In this example, 11 crystals of 5 elements are compared. Their electronic permittivity and formation energy were calculated with PBEsol, using VASP 6.6.1. The column of mean atomic mass was not produced by the calculations. It is simply worked out from the formula. Whether all of these crystals can be made is not shown by calculations of this kind, and some of them exist only on paper.

| crystal | structure | electronic relative permittivity | formation energy (eV/atom) | mean atomic mass (u) |
|---|---|---|---|---|
| KBe2BO3F2 | R-3c | 2.2 | −2.8832 | 17.1 |
| Na2BH4ClO4 | P4/nmm | 2.5 | −1.6604 | 13.4 |
| CaAlSnBO6 | R3 | 3.4 | −2.4587 | 29.3 |
| CuAg2Se3C3N3 | Cm | 4.3 | 0.3435 | 49.5 |
| ZrHfTiGeO8 | P2 | 4.8 | −2.9700 | 43.2 |
| Y2ScCu2AgO6 | C2 | 5.4 | −2.3901 | 46.1 |
| Al3GaInB3N8 | Pm | 5.5 | −0.8615 | 25.6 |
| SrTiSnPbO6 | P4mm | 5.9 | −2.3629 | 55.7 |
| SiGeSn2Se4S4 | C2 | 6.9 | −0.3556 | 65.2 |
| ZrTiSnPbO6 | Imm2 | 6.9 | −2.4668 | 56.1 |
| ZrTiSnPbO6 | R3m | 7.0 | −2.4706 | 56.1 |

The electronic permittivity ranges from 2.2 for KBe2BO3F2 to 7.0 for ZrTiSnPbO6 (R3m). A higher electronic permittivity mostly goes with a higher mean atomic mass in this table, but not in every case. The trend does not hold everywhere. Compared with CuAg2Se3C3N3, Al3GaInB3N8 has a higher electronic permittivity (5.5 against 4.3), but its mean atomic mass is lower (25.6 u against 49.5 u).